# Maximum atomic spin moment, degree of spin polarisation near the Fermi level and density of states near the Fermi level of crystals of three elements

This table reports the maximum atomic spin moment, degree of spin polarisation near the Fermi level and density of states near the Fermi level of 18 crystals of three elements, calculated with PBEsol using Quantum ESPRESSO. The geometries used here come from an earlier relaxation with PBE. The column of mean atomic masses is derived from the formulas rather than computed.

| crystal | max. spin moment of an atom (μB) | mean atomic mass (u) | degree of spin polarisation (%) | DOS within 0.2 eV of the Fermi level (states/eV per atom) |
|---|---|---|---|---|
| LaMnPb2 (I4/mmm) | 3.8 | 152 | 18.76 | 0.781 |
| Fe2Co2Au3 (I4mm) | 2.9 | 117 | 69.13 | 1.014 |
| MnFePd6 (P4/mmm) | 3.9 | 94 | 13.93 | 0.734 |
| CrNiTe2 (R3m) | 3.2 | 91 | 51.28 | 0.810 |
| FeNi3Pt (I4mm) | 2.8 | 85 | 68.71 | 1.317 |
| CoNi2Pd (Cmmm) | 1.9 | 71 | 77.36 | 1.419 |
| Mn3AsC (Pm-3m) | 0.9 | 50 | 17.92 | 0.908 |
| TiTaO4 (I-4m2) | 0.5 | 49 | 87.96 | 0.690 |
| SrRuO3 (I4/mcm) | 0.9 | 47 | 22.86 | 0.506 |
| VMnP (P4/nmm) | 1.4 | 46 | 27.35 | 0.792 |
| Ni4HCl (P2/m) | 0.5 | 45 | 57.19 | 1.240 |
| MnAl2Co (P4/mmm) | 2.3 | 42 | 6.68 | 0.442 |
| KMnP (P4/nmm) | 1.6 | 42 | 46.18 | 0.765 |
| LiNi3C (Pm-3m) | 0.2 | 39 | 21.52 | 0.866 |
| FeCoB2 (P2_1/m) | 1.1 | 34 | 68.07 | 0.653 |
| ZrCrF6 (Fm-3m) | 3.2 | 32 | 100.00 | 0.513 |
| Na2CuO2 (Immm) | 0.4 | 28 | 22.28 | 0.290 |
| Be3CuO4 (Amm2) | 0.6 | 19 | 70.69 | 0.319 |

- Comparing the degree of spin polarisation near the Fermi level with the mean atomic mass across the table reveals no systematic trend.
- For Fe2Co2Au3 and FeCoB2, the degree of spin polarisation near the Fermi level is nearly identical (69.13 % and 68.07 %), whereas the mean atomic mass differs markedly (117 u and 34 u).
- The 6 crystals that contain manganese have a mean degree of spin polarisation near the Fermi level of 21.80 %, compared with 59.75 % for the rest.